# Volume per atom and density for a set of crystals of four elements

Listed below are 11 crystals of four elements together with their volume per atom and density, as calculated in VASP at the PBE level. The mean atomic mass in the table is not a calculated result. It follows directly from the chemical formula.

| crystal | mean atomic mass (u) | volume per atom (Å³) | density (g/cm³) |
|---|---|---|---|
| SrSn2PbO6 (Amm2) | 62.8 | 14.005 | 7.45 |
| ZrTi2NbSi8 (Pm) | 42.0 | 15.139 | 4.61 |
| Al6Sb2P3N (P3m1) | 42.7 | 21.857 | 3.24 |
| Zr2Ti4NbN7 (R-3m) | 40.3 | 10.495 | 6.38 |
| TaNbVN3 (P-6m2) | 61.1 | 10.240 | 9.91 |
| Zr2Hf4C3N3 (Cm) | 81.2 | 12.303 | 10.96 |
| Ba2LaCu3O7 (Pmmm) | 55.1 | 14.297 | 6.40 |
| ZnCd3Se2S2 (Fmm2) | 78.1 | 26.242 | 4.94 |
| TiMoCN (P3m1) | 42.5 | 10.307 | 6.84 |
| Co2NiPtO4 (P2/m) | 54.5 | 10.118 | 8.94 |
| Mg2Sn2PbS5 (I4/mmm) | 65.4 | 23.071 | 4.70 |

The volume per atom ranges from 10.118 Å³ for Co2NiPtO4 up to 26.242 Å³ for ZnCd3Se2S2. The volume per atom and the density tend to move in opposite directions: a larger volume per atom mostly goes with a lower density. One case running against this is SrSn2PbO6, whose volume per atom (14.005 Å³) exceeds that of Zr2Ti4NbN7 (10.495 Å³) while its density (7.45 g/cm³) is higher than that of Zr2Ti4NbN7 (6.38 g/cm³). It may seem odd that SrSn2PbO6, with the larger volume per atom, is denser than Zr2Ti4NbN7. The explanation is simply that its atoms are heavier on average (62.8 u against 40.3 u), and density is mean atomic mass over volume per atom. Zr2Hf4C3N3 also departs from the pattern when set against TiMoCN: its volume per atom is larger (12.303 Å³ against 10.307 Å³), yet its density is higher (10.96 g/cm³ against 6.84 g/cm³). Why is Zr2Hf4C3N3 denser than TiMoCN when its atoms take up more room? Because its atoms are heavier on average, 81.2 u against 42.5 u. As density is mean atomic mass over volume per atom, that settles it.